### Values of electron affinity, band gap, surface energy relative to the bulk and H2 and ionisation energy obtained for films that contain germanium

The following table contains the electron affinity, band gap, surface energy relative to the bulk and H2 and ionisation energy of 9 films that contain germanium. These values were obtained by calculation with r2SCAN, run in GPAW.

| crystal | crystal structure | film | electron affinity (eV) | band gap (eV) | surface energy against bulk and H2 (J/m²) | ionisation energy (eV) |
|---|---|---|---|---|---|---|
| Si3Ge2Sn(11-20) | P3m1 | 4.0 Å, H-capped | 2.839 | 2.3 | 0.20 | 5.147 |
| GeSiC2(100) | P-4m2 | 11.0 Å, H-capped | 2.622 | 2.2 | -0.21 | 4.846 |
| SiGe5(010) | Imm2 | 6.1 Å, H-capped | 3.182 | 1.7 | 0.36 | 4.839 |
| SiGe2(100) | Imma | 7.9 Å, H-capped | 3.188 | 1.5 | 0.28 | 4.641 |
| Ge3Sn(11-20) | P3m1 | 8.3 Å, H-capped | 3.376 | 1.4 | 0.34 | 4.762 |
| SiGe(110) | zinc blende | 11.8 Å, H-capped | 3.369 | 1.2 | 0.24 | 4.582 |
| SiGe3(100) | C2/m | 13.0 Å, H-capped | 3.617 | 1.0 | 0.31 | 4.616 |
| GeSn(001) | Pmma | 6.2 Å, H-capped | 4.143 | 0.9 | 0.83 | 5.087 |
| Si2Ge3Sn(010) | Imm2 | 12.1 Å, H-capped | 3.438 | 0.8 | 0.26 | 4.269 |

No crystal in the table exceeded Si3Ge2Sn(11-20) in band gap (2.3 eV), and none fell below Si2Ge3Sn(010) (0.8 eV). Crystals with a larger band gap tended to have a smaller electron affinity. One exception was Si3Ge2Sn(11-20), whose band gap of 2.3 eV was larger than the 2.2 eV of GeSiC2(100), while its electron affinity, 2.839 eV, was larger than that of GeSiC2(100), 2.622 eV.